**Density of states near the Fermi level and work function in films that contain palladium, calculated values**

For 9 films that contain palladium, the table gives the density of states near the Fermi level and work function as calculated with LDA using VASP 6.6.1. Structural relaxation preceded these calculations and used PBEsol.

| crystal | crystal structure | film | DOS within 0.2 eV of the Fermi level (states/eV per atom) | work function (eV) |
|---|---|---|---|---|
| CuPd3(100) | I4/mmm | 7.6 Å | 1.38 | 5.392 |
| Fe2PdPt(110) | Pmmm | 6.5 Å | 0.95 | 5.334 |
| CoPdO2(11-20) | R-3m | 5.6 Å | 0.76 | 5.149 |
| ThPd2Si2(100) | – | 10 Å, Pd at the surface | 0.70 | 4.366 |
| MnPd(110) | CsCl type | 17.4 Å | 0.58 | 4.846 |
| Ni3Pd5Pt2Ge10(100) | – | 9 Å, Pt at the surface | 0.46 | 5.050 |
| LiPd2Ge(110) | Heusler | 4.2 Å | 0.42 | 4.277 |
| PdSe2(100) | Pa-3 | 9.3 Å | 0.41 | 5.024 |
| Pd2SiGe(100) | Pmn2_1 | 5.2 Å | 0.38 | 4.806 |

- CuPd3(100) has the largest work function in the table (5.392 eV). The smallest belongs to LiPd2Ge(110) (4.277 eV).
- A higher density of states near the Fermi level mostly goes with a larger work function.
- One exception is ThPd2Si2(100). It has a higher density of states near the Fermi level than PdSe2(100), 0.70 states/eV per atom against 0.41 states/eV per atom, but a smaller work function, 4.366 eV against 5.024 eV.